## Calculated electron affinity and band gap for films with (11-20) faces

Each row is one of 11 films with (11-20) faces. The columns give the electron affinity and band gap. These are calculated values (r2SCAN+D3(BJ), VASP). The structures used here come from an earlier relaxation with PBEsol, which is another method.

| crystal | crystal structure | film | electron affinity (eV) | band gap (eV) |
|---|---|---|---|---|
| Ga3In2As5(11-20) | R3m | 4.1 Å | 3.60 | 1.8 |
| ZnHg4Se5(11-20) | R3m | 4.3 Å | 4.02 | 1.6 |
| AlAs(11-20) | wurtzite | 4.0 Å | 3.64 | 2.3 |
| Na2Li2TeSe(11-20) | R3m | 4.7 Å | 1.66 | 2.9 |
| Mg3Te2S(11-20) | P-3m1 | 10.0 Å | 3.83 | 1.0 |
| Al3As2P(11-20) | P3m1 | 9.9 Å | 4.60 | 1.1 |
| Al5Sb4As(11-20) | R3m | 8.6 Å | 4.20 | 1.0 |
| Cd4AsPCl2(11-20) | – | 9 Å, As at the surface | 4.20 | 1.2 |
| InCuO2(11-20) | P6_3/mmc | 5.0 Å | 4.11 | 0.5 |
| In3As2N(11-20) | P3m1 | 6.0 Å | 4.49 | 0.6 |
| Al4C3(11-20) | R-3m | 8.3 Å | 3.69 | 1.2 |

Na2Li2TeSe(11-20) has the smallest electron affinity of all entries. Al3As2P(11-20) has the largest electron affinity. Crystals with a larger band gap tend to have a smaller electron affinity. Take Al3As2P(11-20) and InCuO2(11-20). The band gap of Al3As2P(11-20) is larger (1.1 eV vs. 0.5 eV), but its electron affinity is larger (4.60 eV vs. 4.11 eV). This goes against the trend.